This table gathers calculated maximum atomic spin moments for 11 crystals that contain gold. The calculations were done in FLEUR with WC. We took the crystal structures as relaxed beforehand with PBEsol. The mean atomic mass simply follows from each formula and does not come from the calculations.

| crystal | structure | max. spin moment of an atom (μB) | mean atomic mass (u) |
|---|---|---|---|
| Mn2NiAuSb2 | R3m | 3.904 | 101.51 |
| FeCo2Ni4Au | Pmm2 | 2.679 | 75.68 |
| CoCuAu2 | C2/m | 1.744 | 129.10 |
| ErAuSn | half-Heusler | 2.530 | 160.98 |
| VAu2 | Immm | 1.432 | 148.29 |
| TiAu2 | I4/mmm | 0.248 | 147.27 |
| InCoAgAu | I-4m2 | 1.252 | 119.65 |
| Ni3Au | R-3m | 0.695 | 93.26 |
| HoAuSn | half-Heusler | 3.646 | 160.20 |
| FeAu3 | C2/m | 2.949 | 161.69 |
| Ni2AgAu | Pmm2 | 0.381 | 105.56 |

Mn2NiAuSb2 has the largest maximum atomic spin moment here, 3.904 μB, while TiAu2 has the smallest maximum atomic spin moment, 0.248 μB. For these crystals, the mean atomic mass and the maximum atomic spin moment seem to vary independently of each other.